# Gallium interstitials: calculated maximum gap near the Fermi level and defect formation energy

Here we look at 10 gallium interstitials. Their maximum gap near the Fermi level and defect formation energy, as listed below, are results of calculations with PBEsol, performed in VASP.

```
crystal	crystal structure	defect	max. gap near the Fermi level (eV)	defect formation energy (eV)
Y3Al2GaIn2N8	Cm	Ga interstitial, cell of 33 atoms	0.51	5.0
ScGaIn2O6	R3	Ga interstitial, cell of 41 atoms	1.54	4.3
GaAs	I-4m2	Ga interstitial, −3% biaxial strain in the (001) plane, cell of 33 atoms	0.52	3.4
LuGaO3	C2/m	Ga interstitial, cell of 31 atoms	1.59	2.7
GaAlP2	P3m1	Ga interstitial, cell of 37 atoms	1.27	2.6
AlGa2P3	P3m1	Ga interstitial, cell of 37 atoms	1.13	2.6
Ga3AlAs4	R3m	Ga interstitial, cell of 33 atoms	0.33	2.4
Al4GaSbAs4	R3m	Ga interstitial, cell of 41 atoms	0.65	1.9
Ga2SeS2	Cc	Ga interstitial, cell of 31 atoms	1.03	1.8
Al4GaSb5	R3m	Ga interstitial, cell of 41 atoms	0.66	1.5
```

For the crystals listed, maximum gap near the Fermi level and defect formation energy appear to be unrelated. It is useful to divide the table into two groups. For the 3 crystals that contain arsenic, the mean maximum gap near the Fermi level is 0.50 eV. For the other crystals it is 1.10 eV. All defects in this section are neutral. Their energies are given for atoms exchanged with the pure elements.